### Calculated band gaps for crystals of space group Pmn2_1 that contain oxygen

For 14 crystals of space group Pmn2_1 that contain oxygen, we calculated the band gaps with PBE in CP2K 2026.2, and the results are gathered in the table below. The mean atomic mass follows from the formula and does not depend on the calculations.

<table>
<tr><th>crystal</th><th>band gap (eV)</th><th>mean atomic mass (u)</th></tr>
<tr><td>TaWO4</td><td>0.00</td><td>71</td></tr>
<tr><td>HfWO4</td><td>0.00</td><td>71</td></tr>
<tr><td>ZnBi2O6</td><td>0.00</td><td>64</td></tr>
<tr><td>SrSn2PbO6</td><td>1.06</td><td>63</td></tr>
<tr><td>SrRu2PbO6</td><td>0.00</td><td>59</td></tr>
<tr><td>VWO4</td><td>0.00</td><td>50</td></tr>
<tr><td>LaNbO4</td><td>2.73</td><td>49</td></tr>
<tr><td>TiWO4</td><td>0.00</td><td>49</td></tr>
<tr><td>SrTi2PbO6</td><td>1.83</td><td>49</td></tr>
<tr><td>Sc2ZrPbO6</td><td>2.98</td><td>48</td></tr>
<tr><td>NbAlO4</td><td>2.38</td><td>31</td></tr>
<tr><td>Li3SbO4</td><td>2.92</td><td>26</td></tr>
<tr><td>Li3AsO4</td><td>4.18</td><td>20</td></tr>
<tr><td>Li3PO4</td><td>5.90</td><td>14</td></tr>
</table>

The series Li3PO4 5.90 eV, Li3AsO4 4.18 eV, Li3SbO4 2.92 eV changes only one element, taken from successive rows of one group. The band gap drops at every step. Crystals with a higher mean atomic mass mostly have a smaller band gap, although this is a tendency rather than a strict rule. An exception appears with SrSn2PbO6 and TiWO4. The band gap of SrSn2PbO6 is larger (1.06 eV, against 0.00 eV for TiWO4), even though SrSn2PbO6 has the higher mean atomic mass (63 u, against 49 u). If we separate out the 3 crystals that contain lithium, their band gap averages 4.33 eV. For the rest, the average is 1.00 eV.